Table of longitudinal speed of sound and lattice parameter a for crystals of space group P2_13

For 10 crystals of space group P2_13, the table gives longitudinal speed of sound and lattice parameter a as calculated with MACE-MPA-0 in MACE.

```
crystal,longitudinal speed of sound (km/s),a (Å)
RuSi,6.547,4.7219
NiSi,6.544,4.4749
ZrSO,6.519,5.7265
IrSi,5.639,4.7258
HfSO,5.130,5.6823
ZrTeO,4.900,5.9807
PdSi,4.313,4.8379
SnSO,4.201,5.7649
PdSeS,3.941,6.1094
PdSnSe,3.672,6.4023
```

As a rule, where the longitudinal speed of sound is higher, the lattice parameter a is smaller. One exception is ZrSO. Its longitudinal speed of sound is higher than that of PdSi, 6.519 km/s against 4.313 km/s, but its lattice parameter a is larger, 5.7265 Å against 4.8379 Å. The longitudinal speed of sound hardly differs between RuSi (6.547 km/s) and ZrSO (6.519 km/s), while the lattice parameter a does (4.7219 Å against 5.7265 Å).